**Crystals of three elements: minimum optical phonon frequency, basal-plane phonon-limited resistivity at 300 K, electron mean free path at 300 K and electron–phonon coupling constant**

Calculated values of the minimum optical phonon frequency, basal-plane phonon-limited resistivity at 300 K, electron mean free path at 300 K and electron–phonon coupling constant for 6 crystals of three elements are collected in the table. The calculations used PBEsol in the unnamed plane-wave code.

| crystal | min. optical phonon at Γ (cm⁻¹) | basal-plane phonon-limited resistivity at 300 K (μΩ cm) | electron mean free path at 300 K (nm) | electron–phonon coupling λ |
|---|---|---|---|---|
| Sc2GeTe (R-3m) | 127.0 | 19 | 21 | 0.1 |
| HfNbN (P4/nmm) | 121.3 | 21 | 6 | 0.5 |
| TiWC (I-4m2) | 120.5 | 44 | 4 | 0.4 |
| ZrNi6Si4 (P-6m2) | 108.9 | 56 | 5 | 0.4 |
| TaMoSi (P-62m) | 92.2 | 78 | 5 | 0.3 |
| Nb2InC (P6_3/mmc) | 68.2 | 18 | 7 | 0.3 |

Looking at the minimum optical phonon frequency column, the highest value belongs to Sc2GeTe (127.0 cm⁻¹) and the lowest to Nb2InC (68.2 cm⁻¹). Comparing the minimum optical phonon frequency with the electron mean free path at 300 K does not reveal any clear pattern here.